Scope: 12 crystals of four elements. Quantities: volume per atom, effective electron mass and band gap. All were calculated with r2SCAN in VASP 6.6.1.

| crystal | structure | volume per atom (Å³) | electron mass (mₑ) | band gap (eV) |
|---|---|---|---|---|
| NaLi3C2O6 | C2/m | 10.113 | 0.789 | 5.05 |
| K2TeOF4 | Cmcm | 17.324 | 1.602 | 5.44 |
| Mg2ZrSnO6 | I4/m | 12.147 | 0.345 | 2.91 |
| RbLiSO | P3m1 | 22.802 | 0.961 | 1.06 |
| CsCdP3O6 | R3 | 17.465 | 0.919 | 3.72 |
| Ca2NbAlO6 | Fm-3m | 11.276 | 0.863 | 3.47 |
| ZnCdHgSe3 | P3m1 | 27.022 | 0.047 | 0.37 |
| SrCa2P2O8 | R-3m | 11.807 | 1.493 | 6.13 |
| LaYAl2O6 | R32 | 10.527 | 1.174 | 5.08 |
| Sr2InPO6 | P4/mmm | 12.273 | 0.317 | 0.73 |
| La2YSc3O9 | P3m1 | 13.230 | 1.843 | 3.49 |
| SiGeSnO6 | Cc | 12.674 | 0.402 | 3.44 |

The trend is positive. Crystals whose band gap is larger usually show a larger effective electron mass. An exception: NaLi3C2O6 has a larger band gap than RbLiSO (5.05 eV, 1.06 eV), but a smaller effective electron mass (0.789 mₑ, 0.961 mₑ).